Band gaps of crystals that contain nitrogen

Here we give the band gaps of 18 crystals that contain nitrogen. The values come from GLLB-SC calculations in GPAW. The structures used here come from an earlier relaxation with HSE06. The calculations do not give the mean atomic mass. We obtain it from the formula.

| crystal | mean atomic mass (u) | band gap (eV) |
|---|---|---|
| Cd2HgC3N6 (C2/m) | 45 | 2.5 |
| Ga2B3N5 (Cm) | 24 | 4.9 |
| Hf3Si3N8 (C2) | 52 | 3.6 |
| YN (rock salt) | 51 | 1.6 |
| SrCa2PN (P4/mmm) | 43 | 1.9 |
| MgCN2 (R-3m) | 16 | 6.3 |
| SrCa2SbN (P4/mmm) | 61 | 1.6 |
| AlN (P4_2/mnm) | 20 | 6.2 |
| Si3Ge3N8 (R3) | 30 | 5.0 |
| ScAlN2 (Cmmm) | 25 | 4.7 |
| BN (zinc blende) | 12 | 6.6 |
| Si3Sn3N8 (Imm2) | 39 | 3.2 |
| AlGa2N3 (P3m1) | 35 | 4.0 |
| ScAl3N4 (Amm2) | 23 | 5.3 |
| Mg3BN3 (P4/mmm) | 18 | 1.9 |
| Sc3AlN4 (Amm2) | 27 | 4.6 |
| SrZrN2 (R-3m) | 52 | 1.7 |
| Si3Sn3N8 (C2) | 39 | 2.9 |

Group the crystals that contain strontium. There are 3 of them, with a mean band gap of 1.7 eV. The others average 4.2 eV. Crystals with a larger band gap mostly have a lower mean atomic mass. There are exceptions. Compare Si3Ge3N8 and Mg3BN3: band gap 5.0 eV and 1.9 eV, mean atomic mass 30 u and 18 u. Here the crystal with the larger band gap has the higher mean atomic mass, against the trend. A further case does not fit either. For Hf3Si3N8 the band gap is 3.6 eV, and for SrCa2PN it is 1.9 eV. The band gap of Hf3Si3N8 is therefore larger. Its mean atomic mass, however, is higher: 52 u for Hf3Si3N8 and 43 u for SrCa2PN. Keep in mind that these calculations do not show whether every crystal can be made. Some exist only on paper.